Lattice parameter a, formation energy and band gap of crystals of space group Fd-3m that contain oxygen

For 11 crystals of space group Fd-3m that contain oxygen we calculated the lattice parameter a, formation energy and band gap with r2SCAN in the unnamed plane-wave code, and the table collects those values. The mean atomic mass column is just worked out from the formula of each crystal.

```
crystal	a (Å)	formation energy (eV/atom)	band gap (eV)	mean atomic mass (u)
Lu2Hf2O7	10.363	-3.77	3.191	74.45
TaAgO3	10.418	-2.17	1.393	67.36
Ga3O4	8.487	-1.77	0.000	39.02
Sn2Bi2O7	10.625	-1.61	3.142	69.76
CsTe2O6	10.446	-1.28	0.000	53.79
RbTe2O6	10.403	-1.26	0.000	48.52
KTe2O6	10.383	-1.24	0.000	43.37
AgSbO3	10.285	-1.15	0.948	55.53
Sn2As2O7	10.245	-1.15	2.676	45.39
NaTe2O6	10.359	-1.12	0.000	41.58
CsS2O6	9.255	-0.67	0.000	32.56
```

The lattice parameter a spans from 8.487 Å for Ga3O4 up to 10.625 Å for Sn2Bi2O7. A crystal with a higher mean atomic mass here usually also has a larger lattice parameter a, though it isn't a strict rule. Not every crystal fits, though. Lu2Hf2O7 has a mean atomic mass of 74.45 u against 53.79 u for CsTe2O6, but its lattice parameter a, at 10.363 Å, is smaller than the 10.446 Å of CsTe2O6. Another case of the same kind is AgSbO3 next to KTe2O6. Here AgSbO3 sits at 55.53 u in mean atomic mass and KTe2O6 at 43.37 u, so AgSbO3 is the one whose mean atomic mass is higher. Even so, AgSbO3 has a lattice parameter a of 10.285 Å, which is smaller than the 10.383 Å of KTe2O6. If we go down the group in the series NaTe2O6 10.359 Å, KTe2O6 10.383 Å, RbTe2O6 10.403 Å, CsTe2O6 10.446 Å, the lattice parameter a keeps rising.